**Calculated maximum atomic spin moment and density of states near the Fermi level of crystals of space group P6_3/mmc**

This section reports maximum atomic spin moment and density of states near the Fermi level of 11 crystals of space group P6_3/mmc, computed with WC in FLEUR MaX-R8.1. Structures were taken from a prior relaxation with PBEsol.

```
crystal  max. spin moment of an atom (μB)  DOS within 0.2 eV of the Fermi level (states/eV per atom)
CeNiAs                               0.00                                                      2.018
Fe2Pd                                2.87                                                      1.157
Co                                   1.65                                                      0.901
Co3Mo                                0.32                                                      0.820
Mn2Sn                                2.83                                                      0.819
GaFe3                                2.12                                                      0.807
MnCoGe                               2.42                                                      0.801
Fe3Ge                                2.10                                                      0.703
Fe3Sn                                2.22                                                      0.638
MnBeN2                               1.03                                                      0.362
LaCrGe3                              1.34                                                      0.345
```

Of the crystals listed, Fe2Pd has the largest maximum atomic spin moment, at 2.87 μB, and CeNiAs the smallest, at 0.00 μB. In these data the maximum atomic spin moment is not a useful indicator of the density of states near the Fermi level. Averaged over the 4 crystals that contain iron, the maximum atomic spin moment is 2.33 μB, against 1.37 μB for the remaining crystals.